For 15 crystals with the rock-salt structure, I calculated the lattice parameter a and density with PBEsol+D3(BJ) as implemented in VASP 6.6.1. The results are collected in the following table.

<table>
<tr><th>crystal</th><th>a (Å)</th><th>density (g/cm³)</th></tr>
<tr><td>WC</td><td>4.32</td><td>16.12</td></tr>
<tr><td>HfB</td><td>4.75</td><td>11.71</td></tr>
<tr><td>HgTe</td><td>5.92</td><td>10.49</td></tr>
<tr><td>PbTe</td><td>6.35</td><td>8.69</td></tr>
<tr><td>CdSe</td><td>5.57</td><td>7.36</td></tr>
<tr><td>InTe</td><td>6.08</td><td>7.18</td></tr>
<tr><td>LaSb</td><td>6.36</td><td>6.72</td></tr>
<tr><td>YSb</td><td>6.04</td><td>6.35</td></tr>
<tr><td>InP</td><td>5.40</td><td>6.17</td></tr>
<tr><td>AgCl</td><td>5.37</td><td>6.14</td></tr>
<tr><td>TiC</td><td>4.26</td><td>5.15</td></tr>
<tr><td>MnS</td><td>4.87</td><td>5.02</td></tr>
<tr><td>KBr</td><td>6.42</td><td>2.98</td></tr>
<tr><td>KF</td><td>5.23</td><td>2.69</td></tr>
<tr><td>NaCl</td><td>5.50</td><td>2.33</td></tr>
</table>

Within this set, the density and the lattice parameter a vary without any evident connection. I obtain the highest density for WC, with 16.12 g/cm³, and the lowest for NaCl, with 2.33 g/cm³.